The table lists the gap between filled and empty levels, distance to the site's neighbours and change in volume per atom of 11 selenium-doped crystals that contain oxygen, calculated with PBEsol in the unnamed plane-wave code.

```
crystal      crystal structure                      defect  gap between filled and empty levels (eV)  mean distance to neighbours (Å)  change in volume (%)
Sr2Hf3O8                  C2/m  Se-doped, cell of 26 atoms                                      3.39                             2.62                 3.633
NbInO4                    P2/c  Se-doped, cell of 24 atoms                                      2.33                             2.47                 6.619
TiAl2O5                   Cmcm  Se-doped, cell of 48 atoms                                      1.94                             2.35                 4.663
WO3                     P4/nmm  Se-doped, cell of 32 atoms                                      1.25                             1.76                -4.924
Ba2In2O5                  Ima2  Se-doped, cell of 36 atoms                                      0.80                             2.52                 4.260
K2BrClO6                   R3m  Se-doped, cell of 40 atoms                                      0.16                             1.68                -0.318
LuYO2F2                    R3m  Se-doped, cell of 24 atoms                                      0.00                             3.12                22.763
LiTaO3                     R3c  Se-doped, cell of 40 atoms                                      0.00                             2.50                 2.853
SrRu2O6                  P-31m  Se-doped, cell of 27 atoms                                      0.00                             2.40                 3.156
Ga2O3                     C2/m  Se-doped, cell of 40 atoms                                      0.00                             2.08                 3.022
Cd2H2BrClO2               P3m1  Se-doped, cell of 32 atoms                                      0.00                             2.78                 0.073
```

In this table, gap between filled and empty levels and change in volume per atom show no clear relation.